For this entry we calculated the maximum shift of a host atom and defect formation energy of 10 silicon interstitials, using SevenNet-l3i5 as implemented in SevenNet.

```
crystal    crystal structure                                                                        defect  max. shift of a host atom (Å)  defect formation energy (eV)
Ga2SiO5                 Pnma                                             Si interstitial, cell of 33 atoms                           0.95                         3.810
Si                   diamond                                             Si interstitial, cell of 33 atoms                           0.07                         3.572
YScSi2O7                C2/m                                             Si interstitial, cell of 45 atoms                           1.14                         4.238
SiO2                      C2                                             Si interstitial, cell of 25 atoms                           1.77                        11.492
CoNi3Si8               Pm-3m                                             Si interstitial, cell of 25 atoms                           0.43                         3.034
MgSiAs2                I-42d                                             Si interstitial, cell of 33 atoms                           1.20                         1.862
Mg4SiGeO8               P3m1                                             Si interstitial, cell of 29 atoms                           0.50                         3.031
PtSi                    Pnma                                             Si interstitial, cell of 33 atoms                           0.34                         3.634
Si7Ge                  P-43m                                             Si interstitial, cell of 33 atoms                           0.09                         3.417
ZnSiN2                  P3m1  Si interstitial, −0.75% biaxial strain in the (0001) plane, cell of 37 atoms                           1.91                         3.062
```

Of all the entries, the Si interstitial in SiO2 has the highest defect formation energy, at 11.492 eV, and the Si interstitial in MgSiAs2 has the lowest, at 1.862 eV. Do not look for a trend between the maximum shift of a host atom and the defect formation energy here, because the table does not show one. The defects are neutral, and their energies are for atoms exchanged with the pure elements.